# Calculated transverse speed of sound, lattice parameter a and elastic constant C33 of crystals of space group P3m1 that contain carbon

Here you find 9 crystals of space group P3m1 that contain carbon with their transverse speed of sound, lattice parameter a and elastic constant C33, all calculated with PET-MAD-S 1.6 using UPET.

```
crystal	transverse speed of sound (km/s)	a (Å)	C33 (GPa)
Si5C	4.99	3.581	261.49
Nb2MoCN2	4.81	2.953	668.37
HfTi2CN2	4.50	3.103	423.06
TiMo3CN3	4.42	2.882	522.98
Ta2Nb2CN3	4.13	2.960	614.72
Nb3Al2WC2	4.00	3.078	345.22
Si2GeSnC2	3.99	3.481	302.06
Ti2W3CN4	3.92	2.876	652.33
TaNbC2	3.45	3.165	350.63
```

Of all entries, Si5C has the largest lattice parameter a, at 3.581 Å, and Ti2W3CN4 the smallest, at 2.876 Å. Crystals with a larger lattice parameter a mostly have a lower elastic constant C33. Compare Nb2MoCN2 with TiMo3CN3: with lattice parameter a values of 2.953 Å and 2.882 Å, the lattice parameter a of Nb2MoCN2 is larger. Its elastic constant C33, however, is higher, at 668.37 GPa against 522.98 GPa. Averaged over the 5 crystals that contain nitrogen, the lattice parameter a is 2.955 Å, against 3.326 Å for the rest.